Calculated minimum direct gap and ionisation energy of films with (0001) faces

The minimum direct gap and ionisation energy of 8 films with (0001) faces were computed with PBEsol in VASP. The table collects the results.

| crystal | crystal structure | film | minimum direct gap (eV) | ionisation energy (eV) |
|---|---|---|---|---|
| Sc2O3(0001) | – | 7 Å, O at the surface | 4.9 | 8.40 |
| YOF(0001) | R-3m | 12.5 Å | 4.7 | 6.41 |
| Y3AlO6(0001) | – | 10 Å, Al at the surface | 4.1 | 6.25 |
| Y2O3(0001) | R-3c | 7.5 Å | 3.1 | 4.24 |
| Si(0001) | P6_3/mmc | 12.6 Å, H-capped | 1.2 | 4.50 |
| Ba3GaN3(0001) | P6_3/m | 11.4 Å | 0.7 | 2.88 |
| Rb3Sb(0001) | P6_3/mmc | 11.1 Å | 0.5 | 2.12 |
| InCu3O2(0001) | R-3m | 13.1 Å | 0.3 | 4.32 |

The minimum direct gap tends to be larger in crystals whose ionisation energy is higher. An exception is InCu3O2(0001). Its ionisation energy is higher than that of Ba3GaN3(0001) (4.32 eV against 2.88 eV), but its minimum direct gap is smaller: 0.3 eV against 0.7 eV. The ionisation energy ranges from 2.12 eV for Rb3Sb(0001) to 8.40 eV for Sc2O3(0001).